## Crystals of space group Cm: computed volume per atom, effective hole mass and band gap

The table below lists the volume per atom, effective hole mass and band gap of 9 crystals of space group Cm, calculated with GFN1-xTB in tblite.

| crystal | volume per atom (Å³) | hole mass (mₑ) | band gap (eV) |
|---|---|---|---|
| Si4PbC5 | 12.20 | 1.3 | 1.8 |
| Mo4Se5S3 | 19.20 | 1.3 | 1.0 |
| Si6GeSnC8 | 11.61 | 0.8 | 1.8 |
| WMoS4 | 17.17 | 0.8 | 1.4 |
| W4SeS7 | 17.26 | 0.7 | 1.7 |
| W4TeS7 | 17.44 | 0.7 | 1.5 |
| B4AsP3 | 12.26 | 0.3 | 2.3 |
| Si9Sn | 22.73 | 0.3 | 0.4 |
| Si3Ge2 | 22.89 | 0.2 | 0.4 |

Volume per atom and band gap run roughly against each other: the crystals with a larger volume per atom mostly have a smaller band gap. Exceptions exist, such as B4AsP3 compared with Si6GeSnC8. The volume per atom of B4AsP3 (12.26 Å³) is larger than that of Si6GeSnC8 (11.61 Å³), but its band gap (2.3 eV) is larger than 1.8 eV.